# Table of elastic constant C33 and Poisson's ratio, crystals of two elements

Listed: elastic constant C33 and Poisson's ratio of 11 crystals of two elements. All values were calculated with PET-OMat-S in UPET.

\begin{tabular}{lrrr}
\hline
crystal & structure & C33 (GPa) & Poisson's ratio \\
\hline
ZrB2 & P6/mmm & 408.79 & 0.13 \\
HgTe & P3\_221 & 29.64 & 0.22 \\
Si3C & P-4m2 & 216.10 & 0.25 \\
Mn3Fe13 & P4/mmm & 220.81 & 0.27 \\
PbS & rock salt & 69.87 & 0.27 \\
ZnTe & wurtzite & 86.40 & 0.28 \\
TaW6 & R-3 & 422.50 & 0.31 \\
CoCu4 & R-3m & 261.14 & 0.33 \\
SnO & rock salt & 135.59 & 0.35 \\
CuIr & P4/mmm & 228.17 & 0.36 \\
Cu4Ag3 & I4/mmm & 119.89 & 0.39 \\
\hline
\end{tabular}

The Poisson's ratio ranges from 0.13 for ZrB2 to 0.39 for Cu4Ag3. In this set, the elastic constant C33 and the Poisson's ratio appear unrelated. The 3 crystals that contain copper have a mean Poisson's ratio of 0.36, the others one of 0.26.